Calculations with r2SCAN in VASP yield the work function and surface energy of the 12 films that contain tungsten in the table.

| crystal | crystal structure | film | work function (eV) | surface energy (J/m²) |
|---|---|---|---|---|
| Ti2NbWO8(001) | Immm | 10.2 Å | 4.06 | 0.89 |
| AlWO4(010) | P2_1/c | 9.0 Å | 4.79 | 1.19 |
| IrWO4(010) | Cmmm | 6.7 Å | 5.36 | 1.23 |
| WN(11-20) | WC type | 10.0 Å | 4.48 | 1.85 |
| WMoN2(11-20) | P-6m2 | 5.7 Å | 4.52 | 1.96 |
| W2MoSi6(100) | Fmmm | 9.1 Å | 4.27 | 2.38 |
| Nb4WMo5(110) | P4/mmm | 9.0 Å | 4.43 | 2.79 |
| TaW(010) | Cmme | 6.9 Å | 4.88 | 3.07 |
| Ta2NbW5(100) | I4/mmm | 11.3 Å | 4.78 | 3.18 |
| WMo2C3(010) | Cm | 7.2 Å | 4.40 | 3.67 |
| WB3(10-10) | R-3m | 7.5 Å | 5.51 | 3.67 |
| WMoC2(11-20) | P-6m2 | 5.8 Å | 4.49 | 3.74 |

The surface energy does not follow the work function in any clear way here. No crystal in the table exceeds the work function of WB3(10-10) (5.51 eV), and none falls below that of Ti2NbWO8(001) (4.06 eV). A mean work function of 4.42 eV holds for the 5 crystals that contain molybdenum, and one of 4.84 eV for the others.